Crystals that contain nitrogen: Debye temperature and longitudinal speed of sound

For 9 crystals that contain nitrogen I calculated the Debye temperature and longitudinal speed of sound with PET-OMat-S, running the calculations in UPET. The table lists the results.

```
crystal	structure	elastic Debye temperature (K)	longitudinal speed of sound (km/s)
Sc2AlInN4	R-3m	667.47	7.960
Sc3AlN4	P-43m	564.58	8.110
ZrHf2TiN4	C2/m	544.47	6.500
AlGa2PN2	P3m1	533.18	6.847
Ge5SnN8	Pm	505.29	6.699
V3Ga3N8	Pm	458.90	6.604
In8AsN7	R3	336.75	4.775
Zn2PbN2	P2/m	304.56	3.798
EuGeN2	P3m1	188.81	3.940
```

On the whole, a higher Debye temperature goes with a higher longitudinal speed of sound in this table. Against this tendency, the longitudinal speed of sound of ZrHf2TiN4 (6.500 km/s) is lower than that of Ge5SnN8 (6.699 km/s), although ZrHf2TiN4 has a higher Debye temperature (544.47 K against 505.29 K).